For each of 17 crystals that contain sulfur, the table lists the bulk modulus, density, mean nearest-neighbour distance and Young's modulus. These are computed values, obtained with Stillinger-Weber as implemented in LAMMPS.

```
crystal              bulk modulus (GPa)  density (g/cm³)  mean nearest-neighbour distance (Å)  Young's modulus (GPa)
ZnHg2Te2S (P3m1)                     51             7.25                                 2.57                  47.44
Zn8Hg2Te4SeS5 (R3m)                  90             5.71                                 2.46                  78.02
Zn3Hg2S5 (R3m)                       86             5.77                                 2.39                  75.05
Cd6Te4SeS (P3)                       47             5.74                                 2.66                  60.65
Zn3Hg3TeS5 (P3m1)                    88             6.33                                 2.42                  79.07
Cd6Te4SeS (Cm)                       46             5.74                                 2.67                  60.01
Hg8Te6SeS (Amm2)                     46             8.11                                 2.67                  42.19
Cd4Te2SeS (Cm)                       48             5.66                                 2.64                  64.48
Zn6Te4SeS (C222)                     71             5.40                                 2.52                  74.63
ZnHgS2 (P-4m2)                       77             6.14                                 2.40                  59.80
Hg6TeS5 (C2)                         63             7.82                                 2.56                  58.97
Zn10Te3SeS6 (P1)                     85             4.76                                 2.41                  91.11
Zn4TeSe2S (Aem2)                     76             5.11                                 2.44                  87.50
Cd6TeSe4S (P3m1)                     52             5.65                                 2.61                  73.89
ZnHgS2 (Pmn2_1)                      81             6.13                                 2.39                  73.06
Zn3Te2S (I-4m2)                      77             5.25                                 2.52                  77.69
Zn3Cd3Te2Se2S2 (Pc)                  64             5.37                                 2.48                  79.87
```

On the whole, a higher density goes together with a lower Young's modulus in this table. One exception is Zn3Hg3TeS5. Its density is higher than that of Cd4Te2SeS (6.33 g/cm³ against 5.66 g/cm³), and still its Young's modulus, at 79.07 GPa, is higher than that of Cd4Te2SeS, at 64.48 GPa.